The table lists the elastic constant C44 and volume per atom of 12 crystals of space group P-3m1, calculated with MACE-MPA-0 in MACE. The mean atomic mass is not a result of the calculations but follows from the formula.

\begin{tabular}{lrrr}
\hline
crystal & C44 (GPa) & mean atomic mass (u) & volume per atom (Å³) \\
\hline
CdSnPb4Te6 & 20 & 152 & 33.77 \\
MgSnPb4Te6 & 30 & 145 & 33.50 \\
Y3Sb2S & 56 & 90 & 26.96 \\
SrSi2Sn2 & 25 & 76 & 26.72 \\
VWAs2 & 182 & 96 & 15.52 \\
Ba2SrZr3O9 & 93 & 52 & 15.21 \\
TaNbC & 82 & 95 & 13.91 \\
ScIn3O6 & 61 & 49 & 13.68 \\
TiTa2SiC2 & 37 & 77 & 12.71 \\
YAl2InO6 & 123 & 35 & 11.68 \\
ZrCrN2 & 79 & 43 & 10.79 \\
NbV2B2C & 204 & 38 & 10.41 \\
\hline
\end{tabular}

The table shows a tendency for the elastic constant C44 to decrease as the volume per atom increases. VWAs2 and TiTa2SiC2 go against this tendency: VWAs2 has the larger volume per atom (15.52 Å³ against 12.71 Å³), yet its elastic constant C44 is higher (182 GPa against 37 GPa). The elastic constant C44 peaks at 204 GPa for NbV2B2C and bottoms out at 20 GPa for CdSnPb4Te6.